Listed here are 6 crystals of space group Pnnm with their minimum direct gap, lattice parameter c, density and mean nearest-neighbour distance. These are calculated values, obtained with PBEsol in SIESTA, not measurements.

| crystal | minimum direct gap (eV) | c (Å) | density (g/cm³) | mean nearest-neighbour distance (Å) |
|---|---|---|---|---|
| RuAs2 | 0.75 | 2.983 | 8.212 | 2.449 |
| FeSe2 | 0.71 | 3.560 | 7.213 | 2.354 |
| OsP2 | 1.10 | 2.918 | 9.505 | 2.279 |
| RuP2 | 0.96 | 2.867 | 6.267 | 2.277 |
| FeP2 | 0.64 | 2.694 | 5.250 | 2.217 |
| SiC | 1.68 | 3.081 | 3.037 | 1.753 |

The mean nearest-neighbour distance and the density tend to go together here. Where the mean nearest-neighbour distance is larger, the density is mostly higher as well. Compare RuAs2 with OsP2: the mean nearest-neighbour distance of RuAs2 is larger (2.449 Å against 2.279 Å), while its density is lower (8.212 g/cm³ against 9.505 g/cm³). This runs against the tendency. The density ranges from 3.037 g/cm³ for SiC to 9.505 g/cm³ for OsP2.